For 10 point defects in crystals that contain titanium, outward shift of the neighbours and maximum shift of a host atom were calculated with MEAM, using LAMMPS. The table gives the results.

| crystal | crystal structure | defect | mean outward shift of neighbours (Å) | max. shift of a host atom (Å) |
|---|---|---|---|---|
| TiAlNi2 | Heusler | Al-on-Ni antisite, cell of 32 atoms | 0.112 | 0.13 |
| TiAl4Ni | Amm2 | Al-on-Ni antisite, cell of 36 atoms | 0.060 | 0.08 |
| TiN | I4/mmm | N vacancy, +3.6% biaxial strain in the (001) plane, cell of 31 atoms | 0.048 | 0.07 |
| Ti | fcc | Ti vacancy, cell of 26 atoms | 0.007 | 0.05 |
| TiAl3 | C2/m | Ti vacancy, cell of 23 atoms | -0.015 | 0.07 |
| Ti3Pt | Pm-3n | Pt-on-Ti antisite, cell of 32 atoms | -0.019 | 0.05 |
| TiPt3 | Cmmm | Pt vacancy (site 2 of 2), −0.5% biaxial strain in the (110) plane, cell of 31 atoms | -0.026 | 0.04 |
| Ti2Ni | antifluorite | Ni-on-Ti antisite, cell of 24 atoms | -0.028 | 0.16 |
| TiPt8 | I4/mmm | Pt vacancy (next to 11 Pt and 1 Ti), cell of 26 atoms | -0.033 | 0.04 |
| Ti4Al11Ni | P4mm | Ti vacancy (site 3 of 4), cell of 31 atoms | -0.101 | 0.17 |

Split the table into the 4 crystals that contain nickel and the rest. The mean maximum shift of a host atom is 0.14 Å in the first group and 0.05 Å in the second. In this table, maximum shift of a host atom and outward shift of the neighbours show no clear relation.